# Films that contain arsenic: band gap, ionisation energy and electron affinity

We begin with a table of 9 films that contain arsenic and their band gap, ionisation energy and electron affinity. The values come from calculations with HSE06@PBE, carried out in GPAW 26.7.0. These calculations start from structures that had been relaxed with PBE, not with the method used for the values themselves.

\begin{tabular}{lrrrrr}
\hline
crystal & crystal structure & film & band gap (eV) & ionisation energy (eV) & electron affinity (eV) \\
\hline
AlGa2SbAs2(010) & Cm & 8.4 Å & 1.556 & 5.3 & 3.70 \\
Al2Ga2AsP3(010) & Cm & 9.8 Å & 2.243 & 5.9 & 3.70 \\
Ga6As5P(010) & Cm & 6.1 Å & 0.966 & 5.5 & 4.50 \\
AlInAs2(11-20) & R3m & 8.4 Å & 1.802 & 5.5 & 3.70 \\
Al3Ga2As3P2(100) & Imm2 & 8.0 Å & 1.883 & 5.8 & 3.89 \\
Ga5In10Sb4As11(11-20) & – & 11 Å, Sb at the surface & 1.102 & 5.0 & 3.93 \\
Li3As(11-20) & P6/mmm & 11.3 Å & 1.428 & 4.4 & 2.99 \\
As2Te3(100) & C2/m & 13.9 Å & 0.883 & 5.1 & 4.17 \\
Ga2AsP(100) & C2/m & 6.6 Å & 2.178 & 5.8 & 3.64 \\
\hline
\end{tabular}

The band gap ranges from 0.883 eV for As2Te3(100) to 2.243 eV for Al2Ga2AsP3(010). Crystals with a higher ionisation energy tend to have a larger band gap as well. An exception is Ga6As5P(010). Its ionisation energy (5.5 eV) is higher than that of Li3As(11-20) (4.4 eV), while its band gap (0.966 eV) is smaller than that of Li3As(11-20) (1.428 eV). The 4 crystals that contain aluminium have a mean band gap of 1.871 eV, while the others average 1.311 eV.